# Computed maximum zone-centre phonon frequency without LO shift and lattice parameter a of selected crystals with the rock-salt structure that contain antimony

The following entries cover 7 crystals with the rock-salt structure that contain antimony. Their maximum zone-centre phonon frequency without LO shift and lattice parameter a are calculated values, obtained with PET-OMAD-S in UPET. Unlike the other columns, the mean atomic mass comes from the formula rather than from the calculations.

| crystal | mean atomic mass (u) | max. phonon at Γ, no LO shift (cm⁻¹) | a (Å) |
|---|---|---|---|
| LaSb | 130.3 | 108.3 | 6.49 |
| SnSb | 120.2 | 82.9 | 6.08 |
| InSb | 118.3 | 105.1 | 6.03 |
| ZrSb | 106.5 | 210.5 | 5.77 |
| YSb | 105.3 | 161.2 | 6.11 |
| ScSb | 83.4 | 213.6 | 5.80 |
| AlSb | 74.4 | 169.4 | 5.69 |

In this table the highest maximum zone-centre phonon frequency without LO shift belongs to ScSb (213.6 cm⁻¹) and the lowest to SnSb (82.9 cm⁻¹). As a rule, though not without exceptions, the crystals whose maximum zone-centre phonon frequency without LO shift is higher have the lower mean atomic mass.

The tendency does not hold for LaSb and SnSb. With a maximum zone-centre phonon frequency without LO shift of 108.3 cm⁻¹, LaSb exceeds SnSb (82.9 cm⁻¹), while its mean atomic mass of 130.3 u is higher than the 120.2 u of SnSb. The maximum zone-centre phonon frequencies without LO shift of ZrSb and ScSb, 210.5 cm⁻¹ and 213.6 cm⁻¹, are nearly equal, whereas their mean atomic masses, 106.5 u and 83.4 u, are distinctly apart.